Calculated values of mean nearest-neighbour distance, work function and surface energy across films that contain silicon

For 13 films that contain silicon, we report the mean nearest-neighbour distance, work function and surface energy as obtained from calculations with PBE, run in the unnamed code.

| crystal | crystal structure | film | mean nearest-neighbour distance (Å) | work function (eV) | surface energy (J/m²) |
|---|---|---|---|---|---|
| VCoSi(110) | half-Heusler | 9.6 Å | 2.2847 | 4.4 | 2.69 |
| Si5C3(11-20) | R3m | 7.9 Å | 1.8537 | 4.7 | 1.39 |
| CaSiGe(11-20) | R3m | 11.8 Å | 2.6257 | 3.1 | 0.87 |
| HfSi2(110) | Cmcm | 7.1 Å | 2.5214 | 3.2 | 1.88 |
| Si6Ge2SnC3(010) | Cm | 16.2 Å | 2.0430 | 4.7 | 1.16 |
| CaZrSi2(010) | Amm2 | 6.1 Å | 2.6425 | 3.7 | 1.49 |
| TiPtSi2(010) | Pmc2_1 | 9.4 Å | 2.4202 | 4.8 | 1.26 |
| W2Si3Ge(010) | Amm2 | 6.9 Å | 2.5433 | 4.3 | 2.06 |
| TiReSi(10-10) | P-62m | 13.8 Å | 2.5016 | 4.5 | 2.75 |
| Ti2SiGe(010) | C2/m | 7.3 Å | 2.6341 | 4.1 | 1.60 |
| NiPtSi2(100) | Pmn2_1 | 7.0 Å | 2.3204 | 4.8 | 1.57 |
| VSiGe(110) | F222 | 4.1 Å | 2.4334 | 4.1 | 1.50 |
| Ti3Co2NiSi3(110) | Amm2 | 7.0 Å | 2.3234 | 4.1 | 2.55 |

Looking at the work function and the mean nearest-neighbour distance side by side, one tends to fall as the other rises: a larger work function mostly comes with a smaller mean nearest-neighbour distance. Set against VCoSi(110), TiPtSi2(010) breaks the pattern: with 4.8 eV its work function is larger than the 4.4 eV of VCoSi(110), but with 2.4202 Å its mean nearest-neighbour distance is larger than the 2.2847 Å of VCoSi(110).